Density of states near the Fermi level and net spin moment per atom of crystals of three elements

Calculated values (RPBE, GPAW 26.7.0) of the density of states near the Fermi level and net spin moment per atom for 7 crystals of three elements follow. Before these calculations, each structure was relaxed with rev-vdW-DF2. Unlike the other columns, the mean atomic mass needs no calculation beyond the formula.

| crystal | DOS within 0.2 eV of the Fermi level (states/eV per atom) | mean atomic mass (u) | net moment per atom (μB) |
|---|---|---|---|
| ReSnS4 (P3m1) | 0.406 | 72.19 | 0.14 |
| CrPI (P-6m2) | 0.708 | 69.96 | 0.88 |
| MnPSe3 (R-3) | 0.386 | 64.56 | 0.92 |
| MnPTe3 (C2/m) | 0.630 | 93.74 | 0.75 |
| MoPI (P-6m2) | 0.746 | 84.61 | 0.32 |
| VPtS4 (P2/m) | 0.413 | 62.38 | 0.18 |
| CrPtS4 (P2/m) | 0.428 | 62.55 | 0.40 |

Of all entries, MnPSe3 has the largest net spin moment per atom, at 0.92 μB, and ReSnS4 the smallest, at 0.14 μB. In this table, mean atomic mass and net spin moment per atom show no clear relation.